For 12 crystals of space group R32, the density, maximum zone-centre phonon frequency without LO shift and mean nearest-neighbour distance given here were obtained from MACE-MPA-0 calculations carried out with MACE 0.3.16. The mean atomic mass is fixed by the formula of each crystal and is therefore not a calculated quantity.

```
crystal	density (g/cm³)	max. phonon at Γ, no LO shift (cm⁻¹)	mean atomic mass (u)	mean nearest-neighbour distance (Å)
ScGa3B4O12	4.21	1276.3	24	1.51
CaTiAl2O6	3.98	785.9	24	1.90
SrAl2SnO6	5.44	752.5	36	1.99
Al2SnPbO6	7.15	725.8	48	2.00
LaAl2AsO6	5.63	725.0	36	1.99
SrGeO3	5.21	714.8	42	2.06
BaSc2HfO6	6.18	709.5	50	2.07
CaSc2ZrO6	4.20	690.4	32	2.05
Sc2ZrPbO6	6.12	677.9	48	2.08
ZnSnO3	6.51	630.1	46	2.05
Mg2CdCu3O6	5.19	524.5	37	2.04
PtRh2	15.16	195.3	134	2.72
```

There is a general tendency for the mean nearest-neighbour distance to be smaller in crystals whose maximum zone-centre phonon frequency without LO shift is higher. This is not without exceptions. BaSc2HfO6, whose maximum zone-centre phonon frequency without LO shift of 709.5 cm⁻¹ is higher than that of Mg2CdCu3O6 (524.5 cm⁻¹), has a mean nearest-neighbour distance of 2.07 Å, which is larger than the 2.04 Å of Mg2CdCu3O6.